# Data set of lattice parameter a and Young's modulus for crystals of space group Fd-3m that contain sulfur

This data set lists the lattice parameter a and Young's modulus of 7 crystals of space group Fd-3m that contain sulfur, all calculated with PBEsol in VASP.

| crystal | a (Å) | Young's modulus (GPa) |
|---|---|---|
| SnS2 | 10.35 | 66.74 |
| ZrS2 | 10.29 | 69.01 |
| HfS2 | 10.19 | 76.86 |
| CsAlS2 | 10.11 | 31.97 |
| Pt3S4 | 9.94 | 133.01 |
| TiS2 | 9.61 | 78.59 |
| WS2 | 9.31 | 145.76 |

Of all crystals in the table, SnS2 has the largest lattice parameter a (10.35 Å) and WS2 the smallest (9.31 Å). The lattice parameter a and the Young's modulus tend to run in opposite directions here: a larger lattice parameter a usually comes with a lower Young's modulus. Compare ZrS2 with CsAlS2. Although ZrS2 has the larger lattice parameter a (10.29 Å, against 10.11 Å for CsAlS2), its Young's modulus of 69.01 GPa is higher than the 31.97 GPa of CsAlS2. Consider TiS2 9.61 Å, ZrS2 10.29 Å, HfS2 10.19 Å. Here a single element moves down its group, yet the lattice parameter a follows no single direction.